### Values of volume per atom, density and formation energy for crystals that contain nickel

Below are 10 crystals that contain nickel. Their volume per atom, density and formation energy come from calculations with PBE, run in GPAW. Keep in mind that the mean atomic mass is fixed by the formula. It is not an outcome of the calculations.

| crystal | structure | volume per atom (Å³) | density (g/cm³) | mean atomic mass (u) | formation energy (eV/atom) |
|---|---|---|---|---|---|
| VNiSb | half-Heusler | 17.1 | 7.503 | 77 | -0.127 |
| CdNi3C | Pm-3m | 11.5 | 8.672 | 60 | -0.012 |
| TiNiWMoGe8 | Pm | 16.3 | 8.226 | 81 | -0.102 |
| AlNi2Si | P4/mmm | 11.6 | 6.178 | 43 | -0.516 |
| Al2NiRu | P4mm | 12.9 | 6.862 | 53 | -0.662 |
| ZnNiO2 | R-3m | 9.7 | 6.657 | 39 | -0.904 |
| NiRu | P3m1 | 12.5 | 10.574 | 80 | 0.142 |
| NiRu | P4/mmm | 12.4 | 10.725 | 80 | 0.158 |
| NbNiSi | P4_2/mmc | 15.7 | 6.346 | 60 | -0.106 |
| NiPt | CsCl type | 13.3 | 15.842 | 127 | -0.004 |

For most crystals here, the formation energy and the density change in the same direction. A higher formation energy usually comes with a higher density. Not every pair fits. Compare AlNi2Si (formation energy -0.516 eV/atom, density 6.178 g/cm³) with ZnNiO2 (formation energy -0.904 eV/atom, density 6.657 g/cm³). The formation energy is higher for AlNi2Si, and yet the density is lower.

Likewise, compare NbNiSi with Al2NiRu. The formation energy is higher for NbNiSi, at -0.106 eV/atom rather than -0.662 eV/atom. The density does not follow this order. It is lower for NbNiSi, 6.346 g/cm³ against 6.862 g/cm³. NiPt has the highest density in the table, 15.842 g/cm³. At the other end, AlNi2Si has the lowest density, 6.178 g/cm³.